# A table of densities of states near the Fermi level for crystals of three elements

Calculated densities of states near the Fermi level are given for 13 crystals of three elements, using rSCAN as implemented in VASP. Crystal structures were relaxed beforehand with PBE+D3(BJ). The formula alone determines the mean atomic mass listed in the table.

<table>
<tr><th>crystal</th><th>structure</th><th>DOS within 0.2 eV of the Fermi level (states/eV per atom)</th><th>mean atomic mass (u)</th></tr>
<tr><td>HfPtTe4</td><td>P2/m</td><td>0.29</td><td>147.3</td></tr>
<tr><td>HfPt2Se6</td><td>P-3m1</td><td>0.10</td><td>115.8</td></tr>
<tr><td>HfReSe4</td><td>P2/m</td><td>0.48</td><td>113.4</td></tr>
<tr><td>NbGaTe4</td><td>P2/m</td><td>0.49</td><td>112.2</td></tr>
<tr><td>OsI2Cl2</td><td>Cmmm</td><td>0.81</td><td>103.0</td></tr>
<tr><td>Sn2TeSe3</td><td>P3m1</td><td>0.49</td><td>100.3</td></tr>
<tr><td>GaSbAs2</td><td>P3m1</td><td>0.14</td><td>85.3</td></tr>
<tr><td>TaPtS4</td><td>P2/m</td><td>0.55</td><td>84.0</td></tr>
<tr><td>ReWS4</td><td>Pm</td><td>0.44</td><td>83.0</td></tr>
<tr><td>CdSn3O4</td><td>Amm2</td><td>0.03</td><td>66.6</td></tr>
<tr><td>VPtS4</td><td>P2/m</td><td>0.42</td><td>62.4</td></tr>
<tr><td>TiTaS4</td><td>P-6m2</td><td>0.43</td><td>59.5</td></tr>
<tr><td>B2SbN</td><td>Cmm2</td><td>0.22</td><td>39.3</td></tr>
</table>

Among all entries, OsI2Cl2 has the highest density of states near the Fermi level at 0.81 states/eV per atom, while CdSn3O4 has the lowest at 0.03 states/eV per atom. Within this table, mean atomic mass gives little indication of density of states near the Fermi level. Despite similar mean atomic masses, 85.3 u for GaSbAs2 and 84.0 u for TaPtS4, their densities of states near the Fermi level differ clearly: 0.14 states/eV per atom against 0.55 states/eV per atom.